**Computed change in volume per atom, distance to the site's neighbours and substitution energy for phosphorus-doped crystals**

Below are 10 phosphorus-doped crystals with their change in volume per atom, distance to the site's neighbours and substitution energy. All values were calculated with PET-MAD-S 1.6 using UPET.

| crystal | crystal structure | defect | change in volume (%) | mean distance to neighbours (Å) | substitution energy (eV) |
|---|---|---|---|---|---|
| TaC | P6_3mc | P-doped, cell of 32 atoms | -2.26 | 1.804 | 2.201 |
| Si5SnC6 | R3 | P-doped, cell of 48 atoms | 2.21 | 2.196 | 0.597 |
| ZnS | wurtzite | P-doped, cell of 36 atoms | 0.43 | 2.285 | 2.310 |
| VC | rock salt | P-doped, cell of 32 atoms | 4.05 | 2.288 | 1.445 |
| Ti8C5 | R-3m | P-doped, cell of 26 atoms | 3.72 | 2.320 | 0.374 |
| SiGe | P1 | P-doped, cell of 48 atoms | -0.53 | 2.359 | 0.097 |
| TaSiC2 | P3m1 | P-doped, cell of 32 atoms | 1.95 | 2.399 | 1.382 |
| HfC | rock salt | P-doped, cell of 32 atoms | 2.57 | 2.470 | 0.218 |
| GaInSbAs | R3m | P-doped, +1.5% biaxial strain in the (0001) plane, cell of 28 atoms | -0.32 | 2.542 | 0.230 |
| GaIn2Sb2As | Pmn2_1 | P-doped, cell of 24 atoms | -0.88 | 2.557 | 0.084 |

The distance to the site's neighbours and the substitution energy mostly move in opposite directions, so a larger distance to the site's neighbours usually means a lower substitution energy. P-doped VC and P-doped Si5SnC6 go against the trend. With 2.288 Å against 2.196 Å, P-doped VC has the larger distance to the site's neighbours, yet its substitution energy of 1.445 eV is higher than the 0.597 eV of P-doped Si5SnC6. P-doped TaSiC2 breaks the pattern too when set against P-doped Ti8C5. Its distance to the site's neighbours is larger (2.399 Å compared with 2.320 Å), but the substitution energy of P-doped TaSiC2 (1.382 eV) is higher than that of P-doped Ti8C5 (0.374 eV). The distance to the site's neighbours ranges from 1.804 Å for P-doped TaC up to 2.557 Å for P-doped GaIn2Sb2As. The defect energies are for neutral defects, with atoms taken from or given to the pure elements.